Calculated volume per atom, formation energy and density of states near the Fermi level of crystals that contain nitrogen

The table lists the volume per atom, formation energy and density of states near the Fermi level of 13 crystals that contain nitrogen. The values were calculated with PBEsol in VASP.

| crystal | structure | volume per atom (Å³) | formation energy (eV/atom) | DOS within 0.2 eV of the Fermi level (states/eV per atom) |
|---|---|---|---|---|
| GaInSbN | Pm | 21.811 | 0.058 | 0.209 |
| InCo6BiN2 | P4/mmm | 11.380 | −0.005 | 0.768 |
| Al4SbN3 | Cm | 14.823 | −0.715 | 0.246 |
| Ta2N | I4_1/amd | 12.983 | −0.976 | 0.392 |
| NbMoN2 | Imm2 | 10.261 | −0.979 | 0.359 |
| Hf3AlN2 | Immm | 14.506 | −0.980 | 0.296 |
| Zr3N | P6_322 | 17.759 | −1.047 | 0.693 |
| HfTi3C3N | R3m | 10.345 | −1.203 | 0.178 |
| ZrTaNb2N4 | P4/mmm | 10.803 | −1.360 | 0.442 |
| TiNbN2 | C2/m | 9.912 | −1.596 | 0.414 |
| Zr4BN3 | Pm-3m | 12.331 | −1.663 | 0.315 |
| Hf2TiNbN4 | I-4m2 | 10.675 | −1.777 | 0.407 |
| ZrTi3N4 | P4/mmm | 10.047 | −1.900 | 0.407 |

Of the crystals in the table, InCo6BiN2 has the highest density of states near the Fermi level, at 0.768 states/eV per atom. HfTi3C3N has the lowest, at 0.178 states/eV per atom. These crystals show no clear trend in the volume per atom with the density of states near the Fermi level.

Calculations of this kind do not show whether all of these crystals can be made. Some of them exist only on paper.